### Crystals that contain arsenic and their calculated bulk modulus, elastic constant C13 and elastic constant C11

Calculations with UPET at the PET-OMAD-S+D3(BJ) level yielded the bulk modulus, elastic constant C13 and elastic constant C11 reported below for 10 crystals that contain arsenic.

| crystal | structure | bulk modulus (GPa) | C13 (GPa) | C11 (GPa) |
|---|---|---|---|---|
| Mg4AsCl5 | P-62m | 38.54 | 14 | 51 |
| Ga2AsP | P3m1 | 77.69 | 36 | 138 |
| GaAlAs2 | P-4m2 | 70.76 | 55 | 129 |
| AlGa2As3 | P3m1 | 70.36 | 37 | 128 |
| SrCaAsBr | P4/mmm | 39.11 | 4 | 66 |
| Ca3Ag3Sb2As | P-62m | 66.90 | 46 | 113 |
| In2AsP | P-4m2 | 64.15 | 52 | 109 |
| Al5AsP4 | I-4 | 84.11 | 66 | 130 |
| Al3AsPN | P3m1 | 97.81 | 65 | 138 |
| AlGa2As2P | P3m1 | 75.54 | 41 | 136 |

Of all entries, Al3AsPN shows the highest bulk modulus, 97.81 GPa, and Mg4AsCl5 the lowest, 38.54 GPa. The elastic constant C11 and the bulk modulus tend to increase together, so that crystals whose elastic constant C11 is higher mostly show a higher bulk modulus. This trend does not hold for every pair, however. Of Ga2AsP and Al5AsP4, Ga2AsP has the higher elastic constant C11 (138 GPa against 130 GPa), yet its bulk modulus (77.69 GPa) is lower than that of Al5AsP4 (84.11 GPa).